Worked example: minimum direct gaps of crystals of space group I-42m

Here we look at 10 crystals of space group I-42m. Their minimum direct gaps, given in the table, come from calculations with PBEsol carried out in GPAW. Before these calculations, the structures were relaxed with PBE, a different method. The mean atomic mass in the table is not a result of the calculations but follows directly from the formula.

```
crystal     mean atomic mass (u)  minimum direct gap (eV)
Si7Ge                       33.7                    0.588
Zr3SnO8                     43.4                    3.635
MgZn3O4                     35.6                    1.189
Si7C                        26.1                    0.281
Zr2HfTiS8                   55.4                    0.685
Zr2HfTiSe8                  86.7                    0.251
La2CrO6                     47.3                    2.491
LuYIn2O6                    59.0                    1.736
LaYAl2O6                    37.8                    3.588
Zr2HfTiO8                   44.7                    3.527
```

No clear connection between the mean atomic mass and the minimum direct gap can be read from these values. The series Zr2HfTiO8 3.527 eV, Zr2HfTiS8 0.685 eV, Zr2HfTiSe8 0.251 eV replaces a single element by the next one down its group, and each step lowers the minimum direct gap. Of all the crystals in the table, Zr3SnO8 has the largest minimum direct gap, 3.635 eV, and Zr2HfTiSe8 the smallest, 0.251 eV. If we split the table, the 6 crystals that contain oxygen come to a mean minimum direct gap of 2.694 eV, and the remaining ones to 0.451 eV.